Computed mean nearest-neighbour distance and work function for films with (001) faces

The mean nearest-neighbour distance and work function of 9 films with (001) faces were computed with r2SCAN+D3(BJ). The unnamed code was used for all runs, and the table shows the results.

| crystal | crystal structure | film | mean nearest-neighbour distance (Å) | work function (eV) |
|---|---|---|---|---|
| TaAlSi(001) | – | 8 Å, Al at the surface | 2.6644 | 3.101 |
| Ti2AlO5(001) | Cmcm | 19.3 Å | 1.8602 | 3.167 |
| SrSi2(001) | P4_132 | 6.6 Å | 2.6233 | 3.438 |
| TiSi2(001) | Fddd | 10.6 Å | 2.5105 | 3.696 |
| W2MoSi6(001) | C222 | 19.8 Å | 2.5096 | 4.145 |
| TaSi2(001) | – | 8 Å, Si at the surface | 2.5347 | 4.146 |
| TaSiGe(001) | – | 8 Å, Ge at the surface | 2.6446 | 4.182 |
| InAu3Sb2(001) | I4/mmm | 8.6 Å | 2.7482 | 4.584 |
| RuP3(001) | P-1 | 18.1 Å | 2.2138 | 5.231 |

Across these crystals, the mean nearest-neighbour distance says little about the work function. A similar mean nearest-neighbour distance does not mean a similar work function. TaAlSi(001) has 2.6644 Å and TaSiGe(001) has 2.6446 Å, but their work functions are 3.101 eV and 4.182 eV.